Calculated values of the density of states near the Fermi level, distance to the site's neighbours and change in volume per atom for 8 point defects in crystals that contain aluminium are collected in the table. The calculations used r2SCAN+rVV10 in the unnamed code.

| crystal | crystal structure | defect | DOS within 0.4 eV of the Fermi level (states/eV per atom) | mean distance to neighbours (Å) | change in volume (%) |
|---|---|---|---|---|---|
| CaAl2Ni3 | P6/mmm | Sr-doped, cell of 36 atoms | 0.418 | 3.189 | 0.951 |
| Mg2AlIn | P2/m | Si-doped, cell of 32 atoms | 0.383 | 3.086 | −0.411 |
| Al3In | R-3m | Sn-doped, −1.5% biaxial strain in the (111) plane, cell of 36 atoms | 0.395 | 2.965 | −0.091 |
| AlRu | CsCl type | Pb-doped, cell of 32 atoms | 0.581 | 2.784 | 2.537 |
| MnAlGe | P4/nmm | Sb-doped, cell of 24 atoms | 0.349 | 2.747 | 3.333 |
| AlCo2Si2 | P-3m1 | Ga-doped, cell of 45 atoms | 0.359 | 2.578 | 0.591 |
| Al6Ni2CuPt | P3m1 | Cd-doped, cell of 30 atoms | 0.239 | 2.571 | 1.590 |
| Y2AlSi2 | Immm | 10% Ga | 0.436 | 2.552 | 0.626 |

The density of states near the Fermi level and the distance to the site's neighbours show no clear relation in this table.